Calculated minimum direct gaps of crystals of space group P3m1 that contain selenium

This report covers 6 crystals of space group P3m1 that contain selenium. Their minimum direct gaps were obtained from PBE0@PBE calculations carried out in GPAW and are given in the following table. The structures used here were relaxed beforehand with PBE+D3(BJ). It should be stated that the mean atomic mass follows from the formula alone and is not a calculated quantity.

```json
[
  {"crystal": "GaInSe2", "mean atomic mass (u)": 85.62, "minimum direct gap (eV)": 1.7},
  {"crystal": "In2SeS", "mean atomic mass (u)": 85.17, "minimum direct gap (eV)": 1.8},
  {"crystal": "SiSeS", "mean atomic mass (u)": 46.37, "minimum direct gap (eV)": 2.9},
  {"crystal": "Al2Ga5InSe8", "mean atomic mass (u)": 71.82, "minimum direct gap (eV)": 2.2},
  {"crystal": "Ga4TeSe3", "mean atomic mass (u)": 80.43, "minimum direct gap (eV)": 1.9},
  {"crystal": "GaIn3Se2S2", "mean atomic mass (u)": 79.53, "minimum direct gap (eV)": 1.7}
]
```

A higher mean atomic mass is, for the most part, accompanied by a smaller minimum direct gap. The comparison of In2SeS with GaIn3Se2S2 runs against this tendency. Although the mean atomic mass of In2SeS is higher, at 85.17 u compared with 79.53 u, its minimum direct gap of 1.8 eV is larger than the 1.7 eV of GaIn3Se2S2.